### Maximum zone-centre phonon frequency without LO shift, mean nearest-neighbour distance and density in a set of crystals of three elements

Using LAMMPS with EAM, we calculated the maximum zone-centre phonon frequency without LO shift, mean nearest-neighbour distance and density for 11 crystals of three elements. The table shows what came out.

```
crystal   structure  max. phonon at Γ, no LO shift (cm⁻¹)  mean nearest-neighbour distance (Å)  density (g/cm³)
Co3NiPt        P3m1                                330.62                                2.372             11.2
FeCoNi2        Pmm2                                310.88                                2.504              8.6
FeCoNi         Pmm2                                306.06                                2.500              8.6
Co3NiCu         R3m                                301.83                                2.498              8.9
CoNi2Cu3       Pmmm                                301.11                                2.495              8.9
Co3Ni4Ag       P2/m                                297.22                                2.512              9.0
MgAlAu2    P6_3/mmc                                295.45                                2.779              9.6
Co2NiPt      I4/mmm                                280.08                                2.548             13.1
TiTaMo         P3m1                                264.03                                2.767             10.5
TiTa4Mo5     P4/mmm                                243.24                                2.782             12.5
Fe3CoPd8       P2/m                                237.33                                2.655             10.8
```

Of the crystals in the table, Co3NiPt has the highest maximum zone-centre phonon frequency without LO shift, at 330.62 cm⁻¹, and Fe3CoPd8 has the lowest maximum zone-centre phonon frequency without LO shift, at 237.33 cm⁻¹. Crystals with a higher maximum zone-centre phonon frequency without LO shift mostly have a smaller mean nearest-neighbour distance. Not every pair fits. FeCoNi2 has a maximum zone-centre phonon frequency without LO shift of 310.88 cm⁻¹ and CoNi2Cu3 one of 301.11 cm⁻¹, so the maximum zone-centre phonon frequency without LO shift of FeCoNi2 is higher, but the mean nearest-neighbour distance of FeCoNi2 is larger: 2.504 Å, compared with 2.495 Å for CoNi2Cu3. Likewise, MgAlAu2 has a higher maximum zone-centre phonon frequency without LO shift than Fe3CoPd8 (295.45 cm⁻¹ and 237.33 cm⁻¹, respectively), while its mean nearest-neighbour distance is larger (2.779 Å against 2.655 Å). The mean maximum zone-centre phonon frequency without LO shift is 303.97 cm⁻¹ for the 7 crystals that contain nickel and 260.01 cm⁻¹ for those that do not.